## Calculated ionisation energy, minimum direct gap and mean nearest-neighbour distance for films with (010) faces

We ran PBE calculations in VASP 6.6.1 for 6 films with (010) faces, and the table gives their ionisation energy, minimum direct gap and mean nearest-neighbour distance.

```
crystal          crystal structure    film  ionisation energy (eV)  minimum direct gap (eV)  mean nearest-neighbour distance (Å)
TaNO(010)                   P2_1/c  10.1 Å                   3.248                     0.65                                1.995
Pb3TeSe2(010)                 C2/m  13.4 Å                   4.717                     0.76                                2.950
BiSb3Te5Se(010)                 Cm   8.5 Å                   4.930                     1.04                                2.788
AlGa2As3(010)                 Imm2   6.1 Å                   5.217                     0.81                                2.474
Ta2O5(010)                    Cmmm  13.1 Å                   5.603                     1.95                                1.943
Zn2SnO4(010)                  Pbam   9.7 Å                   6.183                     1.33                                1.960
```

Crystals with a larger minimum direct gap mostly have a higher ionisation energy as well. BiSb3Te5Se(010) and AlGa2As3(010) go against this. The minimum direct gap is 1.04 eV for BiSb3Te5Se(010) and 0.81 eV for AlGa2As3(010), while the ionisation energy is 4.930 eV for BiSb3Te5Se(010) and 5.217 eV for AlGa2As3(010), so BiSb3Te5Se(010) has the lower ionisation energy despite its larger minimum direct gap. Of all entries, Zn2SnO4(010) has the highest ionisation energy (6.183 eV) and TaNO(010) the lowest ionisation energy (3.248 eV).